# Table of band gap, ionisation energy and mean nearest-neighbour distance for films with (010) faces

The table lists band gap, ionisation energy and mean nearest-neighbour distance for 8 films with (010) faces, calculated with LDA in CP2K.

\begin{tabular}{lrrrrr}
\hline
crystal & crystal structure & film & band gap (eV) & ionisation energy (eV) & mean nearest-neighbour distance (Å) \\
\hline
TiO2(010) & Pbca & 9.3 Å & 2.546 & 8.2 & 1.8350 \\
KClO3(010) & – & 8 Å, O at the surface & 4.825 & 6.7 & 1.7309 \\
CdSiN2(010) & Pna2\_1 & 6.7 Å & 1.531 & 6.0 & 1.8037 \\
In2IBr(010) & Amm2 & 9.3 Å & 1.307 & 5.2 & 3.0109 \\
Sc2InN3(010) & Immm & 6.8 Å & 1.078 & 4.4 & 2.1994 \\
K3Se2Cl3O7(010) & – & 8 Å, Se at the surface & 2.318 & 5.8 & 1.8193 \\
AlIn2P3(010) & Cc & 7.0 Å & 1.488 & 5.5 & 2.3843 \\
NaNO2(010) & Imm2 & 10.8 Å & 1.929 & 6.4 & 1.5254 \\
\hline
\end{tabular}

Crystals with a larger band gap mostly have a higher ionisation energy as well. KClO3(010) and TiO2(010) go against this. The band gap is 4.825 eV for KClO3(010) and 2.546 eV for TiO2(010), while the ionisation energy is 6.7 eV for KClO3(010) and 8.2 eV for TiO2(010), so KClO3(010) has the lower ionisation energy despite its larger band gap. The band gap ranges from 1.078 eV for Sc2InN3(010) up to 4.825 eV for KClO3(010). A mean band gap of 2.905 eV holds for the 4 crystals that contain oxygen, compared with 1.351 eV for the others.